For each of 12 point defects in crystals that contain strontium, density of states near the Fermi level and defect formation energy are given. These were obtained with PBEsol, run in GPAW.

```
crystal,crystal structure,defect,DOS within 0.4 eV of the Fermi level (states/eV per atom),defect formation energy (eV)
Sr2CuAsO6,Fm-3m,"O interstitial, cell of 41 atoms",0.39,2.9
Ba3Sr,P6_3/mmc,"Ba vacancy, cell of 23 atoms",1.70,1.2
SrAl2Si2,P-3m1,"Si vacancy, cell of 29 atoms",0.23,1.7
BaSrNb2O6,P4/mmm,"H interstitial, cell of 31 atoms",0.23,1.4
SrHfB2C2,P-3m1,"C vacancy, cell of 23 atoms",0.28,3.1
SrCu2As2,I4/mmm,"N interstitial, cell of 26 atoms",0.35,2.4
SrCuP,P6_3/mmc,"Cu interstitial, cell of 25 atoms",0.23,2.6
SrPd2,cubic Laves,"Pd vacancy, cell of 23 atoms",0.44,1.8
CsSrGa4H4,P2/m,"C interstitial, cell of 41 atoms",0.13,2.1
SrZn2Sb2,P-3m1,"Sb vacancy, cell of 29 atoms",0.14,2.3
BaSrSi4,P2/m,"Ba vacancy, cell of 23 atoms",0.36,2.8
SrMn2P2,P-3m1,"P vacancy, cell of 29 atoms",0.77,4.2
```

The P vacancy in SrMn2P2 has the highest defect formation energy in the table, at 4.2 eV. The Ba vacancy in Ba3Sr has the lowest, at 1.2 eV. The density of states near the Fermi level and the defect formation energy vary independently of each other in this set, as far as can be seen. The 3 crystals that contain barium have a mean defect formation energy of 1.8 eV, the others a mean of 2.6 eV. Neutral defects are considered. Energies are given for atoms exchanged with the pure elements.